On the electronic permittivity and band gap of crystals of three elements

For 6 crystals of three elements I calculated the electronic permittivity and band gap with RPBE, using VASP, and the following table sets out the results. The geometries used here come from an earlier relaxation with PBE, which is a different method.

\begin{tabular}{lrrr}
\hline
crystal & structure & electronic relative permittivity & band gap (eV) \\
\hline
CaClF & P6\_3/mmc & 2.9 & 5.760 \\
NaGe2N3 & Cmc2\_1 & 5.1 & 2.363 \\
GaAlN2 & P3m1 & 5.1 & 2.638 \\
Al6AsP5 & P31m & 8.2 & 1.988 \\
Al3As2P & Cmc2\_1 & 8.8 & 1.897 \\
Al6As5P & P31m & 9.0 & 1.855 \\
\hline
\end{tabular}

If I compare two crystals from the table, the one with the larger band gap more often than not has the lower electronic permittivity.

Measured band gaps are usually larger than those calculated with RPBE.